Results: formation energy, volume per atom and Fermi velocity of crystals of two elements

The values of formation energy, volume per atom and Fermi velocity shown here for 11 crystals of two elements come from revPBE calculations carried out in ABINIT. The column for mean atomic mass is derived from the formula alone and is not a calculated result.

| crystal | formation energy (eV/atom) | volume per atom (Å³) | mean Fermi velocity (×10⁵ m/s) | mean atomic mass (u) |
|---|---|---|---|---|
| WN (WC type) | 0.0628 | 10.43 | 6.86 | 98.9 |
| CaSi2 (P6/mmm) | −0.2768 | 20.91 | 6.78 | 32.1 |
| CaSi2 (CdI2 type) | −0.3440 | 21.94 | 6.23 | 32.1 |
| LuMg3 (Cu3Au type) | −0.0191 | 25.04 | 5.46 | 62.0 |
| AlIr (CsCl type) | −0.9236 | 13.85 | 4.32 | 109.6 |
| YZr3 (Cu3Au type) | 0.1326 | 25.48 | 3.37 | 90.6 |
| NbP (WC type) | −0.9915 | 16.21 | 3.08 | 61.9 |
| ScZr3 (Cu3Au type) | 0.0328 | 23.79 | 3.07 | 79.7 |
| CeZr3 (Cu3Au type) | 0.1154 | 25.10 | 3.00 | 103.4 |
| NbP (zinc blende) | −0.0849 | 22.08 | 2.85 | 61.9 |
| VN (WC type) | −1.0400 | 8.71 | 2.38 | 32.5 |

Knowing the formation energy of a crystal in this table tells one little about its Fermi velocity. The Fermi velocity ranges from 2.38 ×10⁵ m/s for VN up to 6.86 ×10⁵ m/s for WN.